Calculated densities of states near the Fermi level of crystals of three elements

The densities of states near the Fermi level given here for 10 crystals of three elements were obtained by calculation, with revTPSS as the method and VASP 6.6.1 as the code. The structures used here were relaxed beforehand with PBEsol, a separate method from the one used for the properties. While the other values are calculated, the mean atomic mass is simply obtained from the chemical formula.

| crystal | mean atomic mass (u) | DOS within 0.2 eV of the Fermi level (states/eV per atom) |
|---|---|---|
| InB4Sb5 (R3m) | 76.7 | 0.24 |
| Cd6BiAs3 (R-3m) | 110.8 | 0.38 |
| ZrHf4N5 (R-3m) | 87.5 | 0.31 |
| VMoO5 (I4mm) | 32.4 | 0.29 |
| Fe2NiRu2 (I4mm) | 74.5 | 1.18 |
| Ti2TaAl3 (Pmmm) | 59.6 | 0.62 |
| Sn2CO (R-3m) | 66.4 | 0.37 |
| Zn4Te3Se (Pm-3m) | 90.4 | 0.44 |
| Mg2AgSn2 (I4_1/amd) | 78.8 | 0.41 |
| AgAu4Sn (P-6m2) | 169.1 | 0.23 |

In this table, density of states near the Fermi level and mean atomic mass show no clear relation to each other. Among all entries, Fe2NiRu2 shows the highest density of states near the Fermi level and AgAu4Sn the lowest density of states near the Fermi level, with values of 1.18 states/eV per atom and 0.23 states/eV per atom respectively.